For 7 crystals of space group Fmm2, we calculated the band gap and lattice parameter a with r2SCAN, using the unnamed plane-wave code. The results are collected in the following table.

```
crystal        band gap (eV)  a (Å)
Ba2CaTi4PbO12           2.71  7.823
Ca2Ti2SO5               2.65  7.101
Ca2Hf2S3O3              2.06  8.744
Ca2Zr2S3O3              1.77  8.756
Ca2Ti2S3O3              0.91  8.137
Ca2Ti2S5O               0.20  8.347
CuAg6Pd5Sn4             0.00  9.350
```

Looking at the band gap column, the values range from 0.00 eV for CuAg6Pd5Sn4 up to 2.71 eV for Ba2CaTi4PbO12. The lattice parameter a and the band gap tend to move in opposite directions: where the lattice parameter a is larger, the band gap is usually smaller. Ca2Hf2S3O3 and Ca2Ti2S3O3 go against this tendency. With a lattice parameter a of 8.744 Å, Ca2Hf2S3O3 is above Ca2Ti2S3O3 (8.137 Å), while the band gap of Ca2Hf2S3O3, 2.06 eV, is larger than that of Ca2Ti2S3O3, 0.91 eV.